### Data brief on crystals that contain niobium: Young's modulus, Poisson's ratio and elastic constant C33

The table holds calculated Young's modulus, Poisson's ratio and elastic constant C33 for 15 crystals that contain niobium. All runs used PET-OMAD-S in UPET 0.3.1.

```
crystal     structure  Young's modulus (GPa)  Poisson's ratio  C33 (GPa)
TaNb2P3        I4/mmm                  134.9             0.37     305.29
NbGaC2           P3m1                  127.4             0.36     221.20
Nb4W5           P-3m1                  203.5             0.35     320.43
TiNb3Si2C6       P3m1                  176.0             0.35     339.92
NbRh           P4/mmm                  203.1             0.34     349.52
NbW4             R-3m                  274.2             0.33     400.23
Zr3Nb2Al3    P6_3/mcm                  117.7             0.32     165.15
Nb5CN4           R-3m                  362.8             0.29     420.05
Nb4AlRuC2       P-3m1                  243.1             0.29     354.80
Nb2SiAs      P6_3/mmc                  186.6             0.29     213.99
Nb2SiC          P-6m2                  257.3             0.28     395.88
HfTi2NbN4       P-6m2                  360.5             0.27     497.12
TaNb5N6         P-62m                  435.9             0.26     535.71
ScNbCS            R3m                  240.2             0.25     257.40
HfNbC2       I4_1/amd                  387.3             0.24     557.56
```

The Poisson's ratio is highest for TaNb2P3 and lowest for HfNbC2, at 0.37 and 0.24 respectively. As a rule, the Young's modulus is lower where the Poisson's ratio is higher, with some exceptions. Compare Nb5CN4 with ScNbCS: Nb5CN4 has the higher Poisson's ratio (0.29 versus 0.25), but a Young's modulus (362.8 GPa) that is higher than that of ScNbCS (240.2 GPa).